# Elemental crystals: mean nearest-neighbour distance, Fermi velocity and density of states near the Fermi level

The following table reports calculated mean nearest-neighbour distance, Fermi velocity and density of states near the Fermi level for 13 elemental crystals. The calculations were made with RPBE, and Quantum ESPRESSO was used throughout.

```
crystal  structure  mean nearest-neighbour distance (Å)  mean Fermi velocity (×10⁵ m/s)  DOS within 0.2 eV of the Fermi level (states/eV per atom)
Ag             fcc                               2.9766                            13.8                                                       0.28
Li             bcc                               3.0126                             8.5                                                       0.48
Co             fcc                               2.5143                             3.7                                                       1.19
Fe             bcc                               2.4835                             3.6                                                       1.03
Ta             hcp                               2.9203                             4.3                                                       1.36
Ru             fcc                               2.7053                             6.5                                                       1.13
Al             fcc                               2.8705                            15.0                                                       0.39
As           Pm-3m                               2.7508                            16.1                                                       0.43
Mo             bcc                               2.7473                             7.7                                                       0.63
W              hcp                               2.7853                             5.0                                                       1.00
Sb           Pm-3m                               3.1263                            15.4                                                       0.51
Cu             fcc                               2.5964                            10.7                                                       0.31
V              hcp                               2.6360                             3.0                                                       1.86
```

- A tendency is apparent: the density of states near the Fermi level is mostly lower in those crystals where the Fermi velocity is higher.
- An exception is found in As and Ag. The Fermi velocity of As is higher (16.1 ×10⁵ m/s against 13.8 ×10⁵ m/s), but its density of states near the Fermi level, at 0.43 states/eV per atom, is higher than that of Ag, at 0.28 states/eV per atom.
- The values of density of states near the Fermi level lie between 0.28 states/eV per atom, found for Ag, and 1.86 states/eV per atom, found for V.